In the table, 10 crystals of three elements are given with their maximum zone-centre phonon frequency without LO shift, density, shear modulus and volume per atom, which were obtained from PET-OMAD-S calculations in UPET.

```
crystal   structure  max. phonon at Γ, no LO shift (cm⁻¹)  density (g/cm³)  shear modulus (GPa)  volume per atom (Å³)
ZnB12C2        R-3m                                1090.2            3.148                  191                  7.71
HfZnAu2     Heusler                                 129.6           15.486                   23                 17.10
Zr4C3O         Cmmm                                 635.0            6.943                  135                 12.46
BaSrBi6      P4/mmm                                 114.7            9.698                   19                 31.65
MgHf2Nb        Pmm2                                 277.3            9.748                   37                 20.20
TiAl4Mo        Amm2                                 367.4            4.565                   75                 15.26
InAu2Bi3     P4/mmm                                  95.5           12.721                    8                 24.71
AlBP2           R3m                                 697.2            2.624                   63                 15.78
Zr3CN           R3m                                 561.7            6.751                   84                 14.74
AlInTe3         R-3                                 260.0            5.990                   12                 29.09
```

Of all crystals in the table, InAu2Bi3 has the lowest shear modulus (8 GPa) and ZnB12C2 the highest (191 GPa). Volume per atom and shear modulus tend to run in opposite directions: where the volume per atom is larger, the shear modulus is mostly lower. BaSrBi6 and InAu2Bi3 go against this. Although the volume per atom of BaSrBi6 (31.65 Å³) is larger than that of InAu2Bi3 (24.71 Å³), a higher shear modulus is obtained for BaSrBi6: 19 GPa against 8 GPa.